**Point defects in crystals that contain oxygen: maximum atomic spin moment and change in volume per atom**

The table below lists the maximum atomic spin moment and change in volume per atom of 17 point defects in crystals that contain oxygen, calculated at the PBEsol level with the unnamed code.

```
crystal,crystal structure,defect,max. spin moment of an atom (μB),change in volume (%)
InGaZnO4,R3m,"Mn-doped, cell of 49 atoms",3.37,-1.169
CoPdO2,R-3m,25% Fe,2.95,-0.866
FeAl2O4,spinel,"Bi-doped, cell of 28 atoms",2.94,5.383
HfSiO4,I4_1/amd,"Fe-doped, cell of 48 atoms",2.80,1.008
Ca2Co2O5,Pbam,"Zn-doped, cell of 36 atoms",1.70,1.338
HfO2,P4_2/nmc,12.5% V,0.80,-1.951
MoO3,P2_1/c,"Si-doped, cell of 32 atoms",0.66,-5.947
Zn2CdO3,Imm2,"Cu-doped, cell of 30 atoms",0.57,-0.344
SrSnO3,Imma,4.17% P,0.43,3.762
ZrHfSiGeO8,I-4,"Ta-doped, cell of 48 atoms",0.39,-0.535
Na3InP2O8,C2/m,"Si-doped, cell of 56 atoms",0.37,0.676
Mg2V2O7,C2/m,"P-doped, cell of 33 atoms",0.36,4.496
Sc2Ge2O7,C2/m,"P-doped, cell of 33 atoms",0.36,3.594
BaLa2PdO5,P4/mbm,"P-doped, cell of 36 atoms",0.27,3.224
SiGeN2O,P2_1,"B-doped, cell of 30 atoms",0.22,-2.484
CaGa2O4,spinel,"Na-doped, cell of 28 atoms",0.18,-0.518
Lu3GaO6,R-3,"Cd-doped, cell of 40 atoms",0.09,2.284
```

In this table there is no clear relationship between maximum atomic spin moment and change in volume per atom. CoPdO2 with 25% Fe and Bi-doped FeAl2O4 have nearly the same maximum atomic spin moment (2.95 μB and 2.94 μB) but clearly different changes in volume per atom (−0.866 % and 5.383 %).